Below are the Fermi velocity and density of states near the Fermi level of 7 crystals that contain rhodium. They were calculated, not measured. The method was MS2, and the program was GPAW 26.7.0. Each crystal structure was first relaxed with r2SCAN. The present values were calculated afterwards. Unlike the other columns, the mean atomic mass is fixed by the formula.

| crystal | mean atomic mass (u) | mean Fermi velocity (×10⁵ m/s) | DOS within 0.2 eV of the Fermi level (states/eV per atom) |
|---|---|---|---|
| LiZn2Rh (Heusler) | 60 | 8.7 | 0.3 |
| LiIn2Rh (Heusler) | 85 | 9.1 | 0.4 |
| LiGa2Rh (Heusler) | 62 | 8.6 | 0.4 |
| LiAl2Rh (Heusler) | 41 | 8.3 | 0.4 |
| LiSc2Rh (Heusler) | 50 | 4.0 | 0.6 |
| TaRh (P4/mmm) | 142 | 6.1 | 0.8 |
| Rh2IrSn (I4/mmm) | 129 | 2.3 | 1.1 |

The table shows a tendency. A higher density of states near the Fermi level usually comes with a lower Fermi velocity. LiIn2Rh and LiZn2Rh go against this tendency. LiIn2Rh has the higher density of states near the Fermi level, 0.4 states/eV per atom against 0.3 states/eV per atom. Yet its Fermi velocity is higher, 9.1 ×10⁵ m/s against 8.7 ×10⁵ m/s. The Fermi velocity ranges from 2.3 ×10⁵ m/s for Rh2IrSn to 9.1 ×10⁵ m/s for LiIn2Rh.